Table of volume per atom and density for crystals that contain nitrogen

For 10 crystals that contain nitrogen, the volume per atom and density were calculated with SevenNet-l3i5 using SevenNet, and the results are given in the following table. Unlike the other columns, the mean atomic mass was taken from the formula rather than calculated.

```
crystal     structure  mean atomic mass (u)  volume per atom (Å³)  density (g/cm³)
Si2GeN4         I-42d                  26.4                 10.32              4.2
Al3InN4        I4/mmm                  31.5                  9.76              5.4
Sc3GaN4          Pmm2                  32.6                 13.01              4.2
YSc4GaN6           C2                  35.2                 11.90              4.9
Ti4Nb2C3N3         Pm                  37.9                 10.39              6.1
Zr2N2O           C2/m                  45.3                 12.53              6.0
ZrN         rock salt                  52.6                 12.28              7.1
GaIn3AsN3        Amm2                  66.4                 17.67              6.2
La4N2O3          Pnnm                  70.2                 17.66              6.6
HfTa2Nb3N6       Amm2                  75.3                 11.01             11.3
```

The density and the mean atomic mass generally rose together: a higher density mostly went with a higher mean atomic mass. One exception was Al3InN4, whose density of 5.4 g/cm³ was higher than the 4.2 g/cm³ of Sc3GaN4, while its mean atomic mass, 31.5 u, was lower than that of Sc3GaN4, 32.6 u. Sc3GaN4 was the less dense of the two even though its atoms were heavier than those of Al3InN4. The reason was that they took up more room, with a volume per atom of 13.01 Å³ against 9.76 Å³. The calculations said nothing about whether all of these crystals could be made. Several of them had only been proposed on paper.